### Computed band gaps for a set of crystals of two elements

For 13 crystals of two elements, the band gaps were calculated with r2SCAN+rVV10 using the unnamed plane-wave code, and the results are collected in the following table. The mean atomic mass listed in the table is obtained from the formula, not from the calculations.

```
crystal            band gap (eV)  mean atomic mass (u)
WO3 (Pm-3m)                 0.95                  58.0
SnO (Pmn2_1)                1.66                  67.4
Ga2O3 (Cmcm)                2.35                  37.5
Ta2O5 (Cmmm)                2.69                  63.1
CrCl2 (Pnnm)                0.85                  41.0
MgS (P6_3mc)                4.12                  28.2
V5Ge3 (I4/mcm)              0.00                  59.1
FeGe (P6/mmm)               0.00                  64.2
AlPd (CsCl type)            0.00                  66.7
TeS2 (CdI2 type)            0.37                  63.9
CaO (zinc blende)           3.70                  28.0
ZnS (zinc blende)           2.70                  48.7
GeS2 (I-42d)                2.82                  45.6
```

The band gap and the mean atomic mass broadly move in opposite directions. Where the band gap is larger, the mean atomic mass is usually lower. The trend does not hold for every pair. For SnO the band gap is 1.66 eV, larger than the 0.00 eV of V5Ge3, but the mean atomic mass of SnO is 67.4 u, which is higher than the 59.1 u found for V5Ge3.